Formation energy, lattice parameter c and maximum atomic spin moment of crystals of space group P4_2/mbc that contain oxygen

The table below lists the formation energy, lattice parameter c and maximum atomic spin moment of 12 crystals of space group P4_2/mbc that contain oxygen, calculated with PBE+U in VASP 6.6.1. Unlike the other columns, the mean atomic mass followed directly from the formula.

| crystal | formation energy (eV/atom) | mean atomic mass (u) | c (Å) | max. spin moment of an atom (μB) |
|---|---|---|---|---|
| VSn2O4 | −2.01 | 50.34 | 6.08 | 1.09 |
| MnSb2O4 | −1.85 | 51.78 | 6.14 | 4.61 |
| MnAs2O4 | −1.76 | 38.40 | 5.87 | 4.60 |
| CoP2O4 | −1.76 | 26.41 | 5.49 | 2.73 |
| FeSb2O4 | −1.71 | 51.91 | 6.04 | 3.74 |
| CoSb2O4 | −1.64 | 52.35 | 6.11 | 2.72 |
| NiSb2O4 | −1.63 | 52.32 | 6.06 | 1.79 |
| CoAs2O4 | −1.55 | 38.97 | 5.81 | 2.73 |
| NiAs2O4 | −1.55 | 38.93 | 5.78 | 1.79 |
| CoBi2O4 | −1.49 | 77.27 | 6.47 | 2.71 |
| NiBi2O4 | −1.48 | 77.24 | 6.38 | 1.78 |
| VPd2O4 | −1.19 | 46.83 | 7.49 | 1.55 |

The largest lattice parameter c in the table was found for VPd2O4, at 7.49 Å. The smallest lattice parameter c was that of CoP2O4, at 5.49 Å. As a tendency, a higher mean atomic mass went with a larger lattice parameter c in this table. The trend did not hold for CoSb2O4 and VPd2O4: CoSb2O4 had the higher mean atomic mass (52.35 u, against 46.83 u for VPd2O4), but its lattice parameter c, 6.11 Å, was smaller than that of VPd2O4, 7.49 Å. Likewise, FeSb2O4 had a higher mean atomic mass than VSn2O4, 51.91 u as opposed to 50.34 u, while the lattice parameter c of FeSb2O4 was smaller than that of VSn2O4, 6.04 Å as opposed to 6.08 Å. For the 3 crystals that contain arsenic, the mean lattice parameter c came to 5.82 Å, compared with 6.25 Å for the others.